### Calculated band gaps for crystals that contain silicon

For this exercise we calculated the band gaps of 10 crystals that contain silicon with HSE06, using VASP, and collected the results in the table. We did not relax the structures again, since they had already been relaxed with PBEsol. The mean atomic mass in the table is not a result of the calculations. It follows from the formula alone.

| crystal | structure | band gap (eV) | mean atomic mass (u) |
|---|---|---|---|
| Si14GePb | P-42m | 0.54 | 42.1 |
| SiPb6O8 | P6_3mc | 3.27 | 93.3 |
| SiSn | Fmmm | 0.00 | 73.4 |
| Si4Ge5Sn | I-4m2 | 0.85 | 59.4 |
| TiSi2SnO8 | P3m1 | 5.31 | 29.2 |
| LuNbSi2O8 | I-4m2 | 4.36 | 37.7 |
| Si3GeO8 | P321 | 5.83 | 23.7 |
| TiSiSn2O8 | I-4m2 | 3.97 | 36.8 |
| ZrSi3O8 | R3m | 6.06 | 25.3 |
| Si11Ge | P3m1 | 1.12 | 31.8 |

The band gap ranges from 0.00 eV for SiSn to 6.06 eV for ZrSi3O8. Compare the mean atomic mass with the band gap: where the first is higher, the second is usually smaller. Compare SiPb6O8 with Si14GePb. Although SiPb6O8 has the higher mean atomic mass of the two (93.3 u against 42.1 u), its band gap of 3.27 eV is larger than the 0.54 eV of Si14GePb.